Films that contain oxygen, mean nearest-neighbour distance and surface energy

For each of 13 films that contain oxygen, the table gives mean nearest-neighbour distance and surface energy. These are MACE-MPA-0 results obtained with MACE 0.3.16.

| crystal | crystal structure | film | mean nearest-neighbour distance (Å) | surface energy (J/m²) |
|---|---|---|---|---|
| Ca2SnO4(100) | Pbam | 5.7 Å | 2.131 | 1.52 |
| MgGeO3(10-11) | R-3 | 4.1 Å | 1.909 | 1.19 |
| BaMgC2O6(11-20) | R-3m | 5.0 Å | 1.508 | 0.81 |
| BaSrZr2O6(100) | I-42m | 8.7 Å | 2.168 | 1.03 |
| Sr2NiMoO6(100) | I4/m | 5.6 Å | 1.973 | 0.88 |
| SnO2(001) | rutile | 4.8 Å | 1.984 | 1.97 |
| MgZn3O4(010) | Cm | 6.6 Å | 1.934 | 1.02 |
| HfGeO4(010) | Cmmm | 6.6 Å | 1.915 | 0.81 |
| VO2(001) | rutile | 4.3 Å | 1.835 | 1.39 |
| LaCuSeO(100) | P4/nmm | 6.1 Å | 2.352 | 0.80 |
| Ba2Cu3O5(100) | Cmmm | 4.0 Å | 2.047 | 0.63 |
| Na2SO4(010) | Fddd | 9.8 Å | 1.736 | 0.46 |
| Zn2CdO3(100) | C2 | 5.1 Å | 1.971 | 0.82 |

Surface energy ranges from 0.46 J/m² for Na2SO4(010) to 1.97 J/m² for SnO2(001). In this table, surface energy does not follow mean nearest-neighbour distance in any clear way. Similar mean nearest-neighbour distance, different surface energy: Sr2NiMoO6(100) (1.973 Å, 0.88 J/m²) and SnO2(001) (1.984 Å, 1.97 J/m²).